Sulfur vacancies in crystals that contain sulfur: maximum shift of a host atom, outward shift of the neighbours, defect formation energy and gap between filled and empty levels

The table lists the maximum shift of a host atom, outward shift of the neighbours, defect formation energy and gap between filled and empty levels of 12 sulfur vacancies in crystals that contain sulfur, all calculated with PBEsol in GPAW.

```
crystal	crystal structure	defect	max. shift of a host atom (Å)	mean outward shift of neighbours (Å)	defect formation energy (eV)	gap between filled and empty levels (eV)
Na3AuS2	R-3c	S vacancy, cell of 23 atoms	2.005	-2.00	2.75	2.19
CdS	zinc blende	S vacancy, cell of 31 atoms	0.428	-0.43	2.86	1.80
ZnS	P6_3mc	S vacancy (site 1 of 3), cell of 35 atoms	0.535	-0.28	2.03	2.02
Zn2SeS	P-4m2	S vacancy, cell of 31 atoms	0.589	-0.24	3.76	1.93
Cd2SeS	P-4m2	S vacancy, +3% biaxial strain in the (001) plane, cell of 31 atoms	0.681	-0.22	2.88	1.34
MgZnS2	P-4m2	S vacancy, +1.5% biaxial strain in the (001) plane, cell of 31 atoms	0.537	-0.19	3.92	1.96
Ga6Te3SeS2	–	S vacancy, sheet, cell of 35 atoms	0.213	-0.19	3.24	0.52
Zn3CdSe2S2	Cmm2	S vacancy, cell of 31 atoms	0.950	-0.17	3.18	1.71
PdSeS	P2_12_12_1	S vacancy, cell of 23 atoms	0.456	-0.12	1.76	0.00
RuS2	Pa-3	S vacancy, cell of 23 atoms	0.296	-0.01	2.94	0.27
MoSeS	–	S vacancy, sheet, cell of 35 atoms	0.074	0.00	3.12	1.03
Na6LiAgS4	C2/m	S vacancy (next to 1 Li), cell of 23 atoms	0.148	0.05	3.93	0.44
```

The S vacancy in Na3AuS2 shows the largest gap between filled and empty levels in the table (2.19 eV), the S vacancy in PdSeS the smallest (0.00 eV). On the whole, the gap between filled and empty levels is smaller where the outward shift of the neighbours is larger. A departure from this is found for the S vacancy in MgZnS2 and the S vacancy in CdS. Although the outward shift of the neighbours of the S vacancy in MgZnS2 is larger (-0.19 Å versus -0.43 Å), its gap between filled and empty levels is larger (1.96 eV versus 1.80 eV).

The defects considered carry no charge. Their energies are stated for atoms exchanged with the pure elements.